The table below lists the maximum zone-centre phonon frequency without LO shift and mean nearest-neighbour distance of 8 crystals that contain tantalum, calculated with optB86b-vdW in VASP 6.6.1.

| crystal | structure | max. phonon at Γ, no LO shift (cm⁻¹) | mean nearest-neighbour distance (Å) |
|---|---|---|---|
| TaPt2 | I4/mmm | 176.54 | 2.747 |
| TaAl | WC type | 331.61 | 2.857 |
| TaAl3 | I4/mmm | 352.97 | 2.747 |
| TaC | rock salt | 549.74 | 2.233 |
| TaNbC2 | P4/mmm | 604.10 | 2.240 |
| TaN | NiAs type | 666.47 | 2.212 |
| TaVN2 | P-6m2 | 676.02 | 2.116 |
| TaC | P6_3/mmc | 703.28 | 2.140 |

The maximum zone-centre phonon frequency without LO shift ranges from 176.54 cm⁻¹ for TaPt2 to 703.28 cm⁻¹ for TaC (P6_3/mmc). There is a general tendency for the maximum zone-centre phonon frequency without LO shift to fall as the mean nearest-neighbour distance rises, though not in every case. TaAl and TaPt2 go against this. The mean nearest-neighbour distance of TaAl is larger (2.857 Å against 2.747 Å), but its maximum zone-centre phonon frequency without LO shift is higher than that of TaPt2 (331.61 cm⁻¹ against 176.54 cm⁻¹). For the 3 crystals that contain carbon, the average maximum zone-centre phonon frequency without LO shift is 619.04 cm⁻¹. For all the others it is 440.72 cm⁻¹.